Using PBE in GPAW 26.7.0, we obtain the band gap, effective hole mass and effective electron mass of 11 crystals that contain chlorine. The table below lists the results.

| crystal | structure | band gap (eV) | hole mass (mₑ) | electron mass (mₑ) |
|---|---|---|---|---|
| Cs2Sn2I3Cl3 | Pmmm | 0.32 | 0.057 | 0.088 |
| Cs2Pb2I3Cl3 | Pmmm | 1.30 | 0.162 | 0.188 |
| CsPbCl2F | Cmmm | 2.34 | 0.275 | 0.323 |
| CsLiPb2Cl6 | P4/mmm | 2.20 | 0.234 | 0.328 |
| Li2Ag2BrCl3 | Pmm2 | 2.02 | 0.989 | 0.370 |
| LiAgCl2 | R-3m | 2.47 | 1.073 | 0.390 |
| K4NaCl5 | C2/m | 5.01 | 1.759 | 0.448 |
| K2NaCl3 | I4/mmm | 4.88 | 1.966 | 0.450 |
| Na3AuCl4 | I4/mmm | 0.30 | 0.601 | 0.464 |
| BaSrCl2F2 | Imma | 5.69 | 1.508 | 0.584 |
| CaPb2Cl6 | I4/mmm | 2.43 | 2.248 | 0.766 |

Crystals with a larger effective hole mass tend to have a larger effective electron mass as well, though the relation is not strict. Compared with Na3AuCl4, LiAgCl2 has a larger effective hole mass, 1.073 mₑ against 0.601 mₑ, but an effective electron mass that is smaller, 0.390 mₑ against 0.464 mₑ. The mean effective electron mass is 0.232 mₑ among the 4 crystals that contain caesium and 0.496 mₑ among the others. The effective electron mass ranges from 0.088 mₑ for Cs2Sn2I3Cl3 to 0.766 mₑ for CaPb2Cl6.